We calculated the pair interaction energy and density of states near the Fermi level of 10 point defects in crystals that contain aluminium with r2SCAN, using VASP 6.6.1, and collected the results in the table.

```json
[
  {"crystal": "AlRh", "crystal structure": "CsCl type", "defect": "close pair of Co dopants, cell of 32 atoms", "pair interaction energy, negative for attraction (eV)": -0.042, "DOS within 0.4 eV of the Fermi level (states/eV per atom)": 0.32},
  {"crystal": "Mn3Al10", "crystal structure": "P6_3/mmc", "defect": "close pair of Ga dopants, cell of 26 atoms", "pair interaction energy, negative for attraction (eV)": -0.027, "DOS within 0.4 eV of the Fermi level (states/eV per atom)": 0.41},
  {"crystal": "Al3Ni2", "crystal structure": "P-3m1", "defect": "far pair of Cu dopants, cell of 45 atoms", "pair interaction energy, negative for attraction (eV)": 0.001, "DOS within 0.4 eV of the Fermi level (states/eV per atom)": 0.24},
  {"crystal": "ThAl2", "crystal structure": "cubic Laves", "defect": "far pair of Zn dopants, cell of 24 atoms", "pair interaction energy, negative for attraction (eV)": 0.001, "DOS within 0.4 eV of the Fermi level (states/eV per atom)": 0.77},
  {"crystal": "AlPd", "crystal structure": "CsCl type", "defect": "far pair of Ga dopants, cell of 32 atoms", "pair interaction energy, negative for attraction (eV)": 0.018, "DOS within 0.4 eV of the Fermi level (states/eV per atom)": 0.32},
  {"crystal": "TiAl", "crystal structure": "P4/mmm", "defect": "close pair of Ge dopants, cell of 32 atoms", "pair interaction energy, negative for attraction (eV)": 0.053, "DOS within 0.4 eV of the Fermi level (states/eV per atom)": 0.74},
  {"crystal": "Al3Pd2", "crystal structure": "P-3m1", "defect": "close pair of Au dopants, cell of 30 atoms", "pair interaction energy, negative for attraction (eV)": 0.102, "DOS within 0.4 eV of the Fermi level (states/eV per atom)": 0.21},
  {"crystal": "AlNi", "crystal structure": "CsCl type", "defect": "close pair of Si dopants, cell of 32 atoms", "pair interaction energy, negative for attraction (eV)": 0.123, "DOS within 0.4 eV of the Fermi level (states/eV per atom)": 0.31},
  {"crystal": "NbAl6W", "crystal structure": "I4/mmm", "defect": "middle pair of Zn dopants, cell of 32 atoms", "pair interaction energy, negative for attraction (eV)": 0.127, "DOS within 0.4 eV of the Fermi level (states/eV per atom)": 0.23},
  {"crystal": "TiAl2", "crystal structure": "I4_1/amd", "defect": "close pair of Ge dopants, cell of 24 atoms", "pair interaction energy, negative for attraction (eV)": 0.214, "DOS within 0.4 eV of the Fermi level (states/eV per atom)": 0.47}
]
```

There is no clear tendency between pair interaction energy and density of states near the Fermi level among these crystals. Among these crystals, AlRh (close pair of Co dopants) has the lowest pair interaction energy (−0.042 eV) and TiAl2 (close pair of Ge dopants) the highest (0.214 eV).